A table of substitution energy and density of states near the Fermi level for antimony-doped crystals that contain tin

All the values in the table below come from calculations, not measurements: PBEsol in VASP was used to work out the substitution energy and density of states near the Fermi level of 15 antimony-doped crystals that contain tin.

| crystal | crystal structure | defect | substitution energy (eV) | DOS within 0.4 eV of the Fermi level (states/eV per atom) |
|---|---|---|---|---|
| Nb3Sn | Pm-3n | Sb-doped, cell of 32 atoms | -0.474 | 1.12 |
| AuSnBi | P3m1 | Sb-doped, cell of 27 atoms | 0.026 | 0.51 |
| Ir5Sn7 | I4mm | Sb-doped, cell of 36 atoms | 0.068 | 0.38 |
| AuSn4 | C2/c | Sb-doped, cell of 30 atoms | 0.201 | 0.42 |
| Si5Sn3 | P1 | Sb-doped, cell of 32 atoms | 0.280 | 0.21 |
| Si3Ge2Sn | P3m1 | Sb-doped, cell of 24 atoms | 0.420 | 0.17 |
| Si2GeSn | P3m1 | Sb-doped, cell of 36 atoms | 0.434 | 0.15 |
| Au6GeSn | Pmm2 | Sb-doped, cell of 32 atoms | 0.457 | 0.30 |
| PtSn2 | fluorite | Sb-doped, cell of 24 atoms | 0.461 | 0.40 |
| Si2Ge3Sn | P3m1 | Sb-doped, cell of 24 atoms | 0.484 | 0.16 |
| SiGe2Sn | R3m | Sb-doped, cell of 28 atoms | 0.548 | 0.16 |
| Si3Ge3Sn2 | Cm | Sb-doped, cell of 32 atoms | 0.622 | 0.13 |
| Si4Ge5Sn | R3m | Sb-doped, cell of 30 atoms | 0.710 | 0.15 |
| Ge6SnC | P3m1 | Sb-doped, cell of 32 atoms | 0.968 | 0.13 |
| Si2GeSnC2 | Imm2 | Sb-doped, cell of 30 atoms | 2.452 | 0.25 |

Among the crystals in the table, 9 contain germanium. Their mean density of states near the Fermi level is 0.18 states/eV per atom, whereas the mean for the others is 0.51 states/eV per atom. In most cases, a crystal whose density of states near the Fermi level is higher has a lower substitution energy. Not every pair follows this. The substitution energy of Sb-doped Si2GeSnC2 (2.452 eV) is higher than that of Sb-doped Si2GeSn (0.434 eV), even though Sb-doped Si2GeSnC2 has a higher density of states near the Fermi level, 0.25 states/eV per atom against 0.15 states/eV per atom.

The defect energies are for neutral defects, with atoms exchanged with the pure elements.